This entry records density of states near the Fermi level, distance to the site's neighbours and substitution energy of 9 lead-doped crystals. The values were calculated with PBE, using the unnamed plane-wave code.

| crystal | crystal structure | defect | DOS within 0.4 eV of the Fermi level (states/eV per atom) | mean distance to neighbours (Å) | substitution energy (eV) |
|---|---|---|---|---|---|
| Tl6BiSb5 | P-4m2 | Pb-doped, cell of 24 atoms | 0.243 | 3.00 | 0.074 |
| Ti2TaVSi4 | Pmm2 | Pb-doped, cell of 32 atoms | 0.608 | 2.96 | 2.878 |
| Mg2AgPd | P4/mmm | Pb-doped, cell of 32 atoms | 0.329 | 3.14 | 0.530 |
| Mg5Al3 | Amm2 | Pb-doped, cell of 64 atoms | 0.433 | 3.16 | 0.140 |
| Li2Mg | Cmcm | Pb-doped, cell of 36 atoms | 0.450 | 3.13 | −1.134 |
| Ti2SeS | Imm2 | Pb-doped, cell of 32 atoms | 0.501 | 2.79 | 4.654 |
| Co2NiS4 | I4_1/amd | Pb-doped, cell of 28 atoms | 0.638 | 2.62 | 2.605 |
| Ta6In5 | P6_3/mmc | Pb-doped, cell of 44 atoms | 0.494 | 3.02 | 0.664 |
| TiAl6Pt2 | I4/mmm | Pb-doped, cell of 36 atoms | 0.609 | 2.72 | 2.101 |

In most pairs of crystals, the one with the larger distance to the site's neighbours had the lower density of states near the Fermi level. Pb-doped Mg5Al3 and Pb-doped Tl6BiSb5 did not fit the tendency. Pb-doped Mg5Al3 had the larger distance to the site's neighbours, 3.16 Å against 3.00 Å, and still the higher density of states near the Fermi level, 0.433 states/eV per atom against 0.243 states/eV per atom. The distance to the site's neighbours was almost equal for Pb-doped Tl6BiSb5 and Pb-doped Ta6In5, at 3.00 Å and 3.02 Å, while the density of states near the Fermi level differed clearly, at 0.243 states/eV per atom and 0.494 states/eV per atom.

Defect energies are for neutral defects, with atoms taken from or given to the pure elements.